Crystals that contain calcium: band gap on the k-point mesh, formation energy and volume per atom

For 10 crystals that contain calcium we calculated the band gap on the k-point mesh, formation energy and volume per atom with PBE+U, using VASP, and collected the results in the table below. Zero stands for any gap under 0.1 eV. The mean atomic mass in the table is not a result of the calculations. It follows directly from the formula.

\begin{tabular}{lrrrrr}
\hline
crystal & structure & gap on the k-point mesh (eV) & mean atomic mass (u) & formation energy (eV/atom) & volume per atom (Å³) \\
\hline
CaCr4Cu3O12 & Im-3 & 0.0 & 32 & -1.89 & 10.04 \\
BaCa2Co6O12 & P-6 & 1.2 & 36 & -1.81 & 11.11 \\
CaHoV2O6 & Pc & 1.1 & 40 & -3.13 & 11.40 \\
Ca2FeOsO6 & P2\_1/c & 0.5 & 42 & -2.37 & 11.69 \\
Ca2V2O6F & P1 & 1.4 & 27 & -2.99 & 11.90 \\
SrCaNi4O8 & Pmmn & 0.0 & 35 & -1.65 & 12.08 \\
CaFe2GeO6 & C2 & 2.5 & 32 & -2.22 & 12.36 \\
NaCaNi2F7 & Imma & 5.4 & 28 & -2.99 & 12.73 \\
Ca2FePO6 & Cmc2\_1 & 2.0 & 26 & -2.85 & 13.22 \\
NaCaCoF6 & C2/c & 2.1 & 26 & -3.09 & 13.89 \\
\hline
\end{tabular}

Across the table, a larger band gap on the k-point mesh tends to go with a larger volume per atom. BaCa2Co6O12 and SrCaNi4O8 go against this tendency. BaCa2Co6O12 has the larger band gap on the k-point mesh of the two (1.2 eV against 0.0 eV), yet its volume per atom (11.11 Å³) is smaller than that of SrCaNi4O8 (12.08 Å³). The 3 crystals that contain fluorine have a mean band gap on the k-point mesh of 3.0 eV. The others have a mean of 1.0 eV.